Calculated density and refractive index of crystals of space group I4_1/a that contain oxygen

The table lists the density and refractive index of 11 crystals of space group I4_1/a that contain oxygen, all calculated with PBE in VASP.

\begin{tabular}{lrr}
\hline
crystal & density (g/cm³) & long-wavelength refractive index \\
\hline
CaSeO4 & 3.90 & 1.820 \\
ScTaO4 & 7.16 & 2.312 \\
CaMoO4 & 4.10 & 1.969 \\
YVO4 & 4.67 & 2.229 \\
RbIO4 & 3.72 & 1.603 \\
KIO4 & 3.42 & 1.632 \\
BaMoO4 & 4.71 & 1.858 \\
ZrHfO4 & 8.11 & 2.292 \\
HfTiO4 & 7.44 & 2.401 \\
NaIO4 & 3.94 & 1.765 \\
CaWO4 & 5.88 & 1.939 \\
\hline
\end{tabular}

Crystals with a higher refractive index mostly have a higher density as well. CaMoO4 and BaMoO4 go against the tendency. With 1.969 against 1.858, the refractive index of CaMoO4 is higher, while its density, 4.10 g/cm³, is lower than that of BaMoO4, 4.71 g/cm³. The density ranges from 3.42 g/cm³ for KIO4 to 8.11 g/cm³ for ZrHfO4. A mean density of 3.69 g/cm³ holds for the 3 crystals that contain iodine, against 5.75 g/cm³ for the rest. Along NaIO4 3.94 g/cm³, KIO4 3.42 g/cm³, RbIO4 3.72 g/cm³, where a single element moves down its group, the density follows no monotonic course.